**Computed work function and density of states near the Fermi level of films that contain tungsten**

The following 8 films that contain tungsten were calculated with vdW-DF in SIESTA. The table gives their work function and density of states near the Fermi level. All structures had previously been relaxed with PBEsol.

<table>
<tr><th>crystal</th><th>crystal structure</th><th>film</th><th>work function (eV)</th><th>DOS within 0.2 eV of the Fermi level (states/eV per atom)</th></tr>
<tr><td>Nb2W(001)</td><td>–</td><td>10 Å, Nb at the surface</td><td>3.13</td><td>1.33</td></tr>
<tr><td>TaNbW(001)</td><td>–</td><td>10 Å, Ta at the surface</td><td>3.27</td><td>1.13</td></tr>
<tr><td>NbWMo(001)</td><td>–</td><td>10 Å, Mo at the surface</td><td>3.38</td><td>1.49</td></tr>
<tr><td>WMoC(11-20)</td><td>P3m1</td><td>6.1 Å</td><td>4.00</td><td>0.82</td></tr>
<tr><td>Ni4W(110)</td><td>I4/m</td><td>12.0 Å</td><td>4.01</td><td>0.96</td></tr>
<tr><td>Ta2WCN2(010)</td><td>Amm2</td><td>5.8 Å</td><td>4.10</td><td>0.52</td></tr>
<tr><td>WMo(010)</td><td>Cmmm</td><td>4.4 Å</td><td>4.25</td><td>0.98</td></tr>
<tr><td>NbWSi(001)</td><td>–</td><td>10 Å, Si at the surface</td><td>4.60</td><td>0.60</td></tr>
</table>

At 1.49 states/eV per atom, the density of states near the Fermi level of NbWMo(001) is the highest in the set. The density of states near the Fermi level of Ta2WCN2(010), 0.52 states/eV per atom, is the lowest. Crystals with a larger work function tend to have a lower density of states near the Fermi level, though not without exception. The tendency does not hold for WMo(010) and WMoC(11-20). Although WMo(010) has a larger work function (4.25 eV against 4.00 eV), its density of states near the Fermi level is higher (0.98 states/eV per atom against 0.82 states/eV per atom).